Results for crystals of space group P-3m1: Fermi velocity and degree of spin polarisation near the Fermi level

For 6 crystals of space group P-3m1, we calculated the Fermi velocity and degree of spin polarisation near the Fermi level with LDA, using FLEUR. The results are collected in the following table. The crystal structures had been relaxed with PBE before these calculations.

```
crystal	mean Fermi velocity (×10⁵ m/s)	degree of spin polarisation (%)
VMnP2	2.4	6.56
NaVS2	0.9	92.77
Mn2Pd	2.3	24.28
TaMnP2	3.1	7.31
MnMoP2	3.6	1.62
Fe2Pd	2.4	74.69
```

The highest degree of spin polarisation near the Fermi level in the table belongs to NaVS2, with 92.77 %, and the lowest to MnMoP2, with 1.62 %. On the whole, a higher Fermi velocity tends to come with a lower degree of spin polarisation near the Fermi level.

An exception: TaMnP2 has a Fermi velocity of 3.1 ×10⁵ m/s and VMnP2 one of 2.4 ×10⁵ m/s, so the Fermi velocity of TaMnP2 is higher. Even so, the degree of spin polarisation near the Fermi level of TaMnP2 (7.31 %) is higher than that of VMnP2 (6.56 %). Splitting the table helps here: the 3 crystals that contain phosphorus have an average degree of spin polarisation near the Fermi level of 5.16 %, the other crystals one of 63.91 %.